Crystals of two elements and their Debye temperature and maximum zone-centre phonon frequency without LO shift

Calculations with PBEsol in Quantum ESPRESSO 7.5 gave the Debye temperature and maximum zone-centre phonon frequency without LO shift of 11 crystals of two elements. The table shows the results.

| crystal | structure | elastic Debye temperature (K) | max. phonon at Γ, no LO shift (cm⁻¹) |
|---|---|---|---|
| Li3P | P6_3/mmc | 656 | 489.0 |
| FeS2 | Pnnm | 730 | 483.7 |
| MgS | zinc blende | 351 | 332.6 |
| CrSi2 | P6_222 | 825 | 483.3 |
| SrZn5 | P6/mmm | 310 | 223.3 |
| LaHg2 | P6/mmm | 179 | 118.5 |
| Al3Ag | P-6m2 | 358 | 301.8 |
| Al2Ru | I4/mmm | 624 | 451.7 |
| Cr3Si | Pm-3n | 732 | 426.7 |
| TlCl | CsCl type | 142 | 56.3 |
| SrPd2 | cubic Laves | 264 | 227.4 |

There is a trend between the Debye temperature and the maximum zone-centre phonon frequency without LO shift. Crystals with a higher Debye temperature mostly show a higher maximum zone-centre phonon frequency without LO shift. CrSi2 and Li3P go against this trend. CrSi2 has the higher Debye temperature of the two, 825 K against 656 K. Yet its maximum zone-centre phonon frequency without LO shift is lower: 483.3 cm⁻¹ against 489.0 cm⁻¹. In this table, the Debye temperature of CrSi2 is the highest, at 825 K. That of TlCl is the lowest, at 142 K.